Using the unnamed code at the PBEsol level, we have calculated the Young's modulus and effective electron mass of 15 crystals of three elements, and the table below sets them side by side.

```
crystal            Young's modulus (GPa)  electron mass (mₑ)
Na3VTe4 (P-43m)                        4                2.49
ScTaO4 (P2_1)                        257                1.97
ThZr2O6 (C2/m)                       149                1.49
Na5LiC6 (Imm2)                        32                0.83
Li7BiO6 (R3)                         128                0.72
Ba3Bi2O6 (I4/mmm)                     87                0.61
Y3InO6 (Pc)                          168                0.44
HfZnO3 (R-3)                         111                0.39
CaLiP (P-62m)                        102                0.35
ZrCdN2 (P3m1)                        158                0.26
KAg2I3 (Cmcm)                         16                0.25
MgIn2O4 (spinel)                     156                0.25
SiSn3O8 (P2)                         248                0.21
In2SeS2 (Cc)                          32                0.16
YGa4N5 (C2/m)                        257                0.15
```

Of the crystals in the table, Na3VTe4 has the largest effective electron mass, 2.49 mₑ, and YGa4N5 the smallest, 0.15 mₑ. Comparing the effective electron mass with the Young's modulus, we find no clear pattern connecting the two for these crystals.